Using SIESTA, the minimum direct gaps of the 11 crystals that contain gallium collected in this table were computed with PBE+SOC. Structural relaxation had been carried out separately with PBE, prior to the calculations reported here. The mean atomic mass is not a calculated result but follows directly from the chemical formula.

| crystal | structure | mean atomic mass (u) | minimum direct gap (eV) |
|---|---|---|---|
| GaB3P4 | P-43m | 28.26 | 0.41 |
| GaIn3P4 | P-43m | 67.26 | 0.72 |
| GaAlN2 | P3m1 | 31.18 | 2.76 |
| ScGaN2 | P3m1 | 35.67 | 2.19 |
| YScGa4N6 | Cm | 41.40 | 2.73 |
| Ga4Te2SeS | Pm | 80.64 | 1.06 |
| GaAlP2 | R3m | 39.66 | 1.81 |
| KGaF4 | I-4m2 | 30.80 | 5.13 |
| YGaN2 | P3m1 | 46.66 | 1.03 |
| GaB5P6 | Cm | 25.80 | 0.46 |
| GaSbN2 | P3m1 | 54.87 | 0.62 |

Here the mean atomic mass and the minimum direct gap appear to be largely unrelated. At the upper end of the range of minimum direct gap lies KGaF4 with 5.13 eV, and at the lower end GaB3P4 with 0.41 eV.

A similar mean atomic mass does not guarantee a similar minimum direct gap: GaAlN2 and KGaF4 have 31.18 u and 30.80 u, respectively, but 2.76 eV and 5.13 eV. A mean minimum direct gap of 0.85 eV is found for the 4 entries that contain phosphorus, while the remaining entries give 2.22 eV.